# Crystals of space group R-3m that contain hydrogen: band gap, mean nearest-neighbour distance and density

The 9 crystals of space group R-3m that contain hydrogen in this table are compared by band gap, mean nearest-neighbour distance and density. The calculations used PBEsol and were run in Quantum ESPRESSO 7.5.

```
crystal  band gap (eV)  mean nearest-neighbour distance (Å)  density (g/cm³)
KHF2               6.7                               1.5170              1.9
Ba2HN              0.9                               2.7983              5.2
LiAgH2             0.2                               2.0739              5.3
Zr2HC              0.0                               2.2953              6.5
LiHF2              8.1                               1.3619              2.3
Ti2HC              0.0                               2.1117              4.7
Ca2HN              2.0                               2.4429              2.5
BaPbH6             0.0                               2.0418              5.6
NaHF2              6.9                               1.4380              2.1
```

Among the 3 crystals that contain fluorine, the band gap averages 7.2 eV, and among the others it averages 0.5 eV. There is a general tendency for the band gap to be smaller where the density is higher. The tendency does not hold for LiAgH2 and Ti2HC. The density of LiAgH2, 5.3 g/cm³, is higher than that of Ti2HC, 4.7 g/cm³, but its band gap, 0.2 eV, is larger than the 0.0 eV of Ti2HC.